# Calculated lattice parameter c and band gap for crystals of space group P-1 that contain chlorine

Listed here are 12 crystals of space group P-1 that contain chlorine together with their lattice parameter c and band gap. The values were computed with HSE06+D3 in VASP.

```
crystal           c (Å)  band gap (eV)
HgH14C14N2Cl2O  10.4266          2.913
CdH14C14N2Cl2O  10.5402          2.876
ZnH14C14N2Cl2O  10.3854          2.840
H2C9S2N2Cl2     10.3320          2.014
HgH4C3NCl2      10.1043          4.209
PdH12C12N2Cl4    8.2509          2.462
HC4NCl          10.6565          2.365
GaHgCl4          9.4328          3.947
H5SeC9ClO       11.3841          1.913
TeH5C9ClO       11.4434          1.561
H5C9SClO        11.2803          2.067
C4S3Cl4          8.7605          3.223
```

The data indicate that a smaller band gap is usually found alongside a larger lattice parameter c. One departure from this concerns HgH14C14N2Cl2O and PdH12C12N2Cl4. Although the lattice parameter c of HgH14C14N2Cl2O is larger, at 10.4266 Å against 8.2509 Å, its band gap is larger, at 2.913 eV against 2.462 eV. Of all entries, TeH5C9ClO has the largest lattice parameter c (11.4434 Å) and PdH12C12N2Cl4 the smallest (8.2509 Å). The lattice parameter c follows no single direction in the series ZnH14C14N2Cl2O 10.3854 Å, CdH14C14N2Cl2O 10.5402 Å, HgH14C14N2Cl2O 10.4266 Å, in which one element descends its group. A mean lattice parameter c of 10.9100 Å is found for the 6 crystals that contain oxygen, and one of 9.5895 Å for the others.